# Crystals that contain phosphorus: minimum direct gap, bulk modulus and Debye temperature

The table lists minimum direct gap, bulk modulus and Debye temperature for 7 crystals that contain phosphorus, calculated with WC in SIESTA 5.4.2.

```
crystal             minimum direct gap (eV)  bulk modulus (GPa)  elastic Debye temperature (K)
GaP (zinc blende)                     1.782               84.54                          437.5
Ga3CuP2Se2 (P-4m2)                    0.423               75.76                          332.6
GaInP2 (P-4m2)                        0.897               71.81                          344.7
Ga4As3P (P-43m)                       0.633               70.56                          349.4
Ga3CuP2Te2 (P-4m2)                    0.262               67.41                          282.5
LiBeP (P4/nmm)                        1.565               65.89                          681.5
InP (wurtzite)                        0.588               65.20                          291.4
```

The highest Debye temperature is found for LiBeP and the lowest Debye temperature for Ga3CuP2Te2, at 681.5 K and 282.5 K. A higher Debye temperature generally goes with a larger minimum direct gap in this set. The trend does not hold for Ga3CuP2Se2 and InP. With 332.6 K against 291.4 K, the Debye temperature of Ga3CuP2Se2 is higher, while its minimum direct gap, 0.423 eV against 0.588 eV, is smaller.